Calculated values of band gaps for 10 crystals that contain barium are collected in the table. The calculations used r2SCAN in VASP 6.6.1. The crystal structures were relaxed beforehand with another method, PBEsol. The mean atomic mass needs no calculation of the crystal, since the formula fixes it.

| crystal | structure | mean atomic mass (u) | band gap (eV) |
|---|---|---|---|
| BaSnF6 | R-3 | 46.25 | 6.7 |
| BaCaSb4O12 | P-31m | 47.58 | 3.5 |
| BaZrO3 | cubic perovskite | 55.31 | 3.7 |
| Ba2LaVO6 | C2/m | 56.05 | 1.9 |
| Ba2SrSn3O9 | Cmmm | 57.49 | 1.8 |
| Ba2TiMoS6 | P-3m1 | 61.08 | 0.0 |
| BaCdO2 | P4/mmm | 70.43 | 0.0 |
| BaO | rock salt | 76.66 | 2.3 |
| Ba2Ni5Ge4 | C2/m | 78.06 | 0.0 |
| Ba2CuTe3 | P-6 | 120.17 | 0.0 |

As a rule, a higher mean atomic mass goes with a smaller band gap in this table. Against the trend, the band gap of BaO (2.3 eV) is larger than that of Ba2SrSn3O9 (1.8 eV), even though the mean atomic mass of BaO is higher, 76.66 u against 57.49 u.